# Calculated effective hole mass and band gap for crystals that contain tin

In this section we look at 9 crystals that contain tin, whose effective hole mass and band gap were calculated with optB88-vdW in CP2K 2026.2 and are given in the table below. The geometries entering these calculations come from a prior relaxation with r2SCAN. The mean atomic mass in the table is not a result of the calculations but follows directly from the formula.

```
crystal              mean atomic mass (u)  hole mass (mₑ)  band gap (eV)
HfSnS4 (Imma)                          71             0.7            0.4
CdSnO2 (P2_1/m)                        66             0.9            0.6
Cs2Sn2Br3Cl3 (Pmm2)                    85             0.1            1.0
LaSn2BiO6 (R-3)                        68             1.5            1.1
GeSnO4 (P-42_1m)                       43             1.5            1.2
ZrTiSnPbO6 (Imm2)                      56             0.6            1.6
HfSn3O8 (Cmmm)                         55             1.7            2.0
SnSiO4 (P-42_1m)                       35             1.6            2.3
HfSnO4 (P-42_1m)                       60             1.8            2.8
```

In the table, HfSnO4 has the largest effective hole mass and Cs2Sn2Br3Cl3 the smallest, with values of 1.8 mₑ and 0.1 mₑ respectively. We can see a general tendency here: where the effective hole mass is larger, the band gap is mostly larger as well. HfSnS4 is one case that doesn't fit. Its effective hole mass of 0.7 mₑ is larger than the 0.1 mₑ of Cs2Sn2Br3Cl3. Its band gap of 0.4 eV is smaller than the 1.0 eV of Cs2Sn2Br3Cl3. Calculations of this kind do not tell us whether all of these crystals can actually be made, and some of them exist only on paper.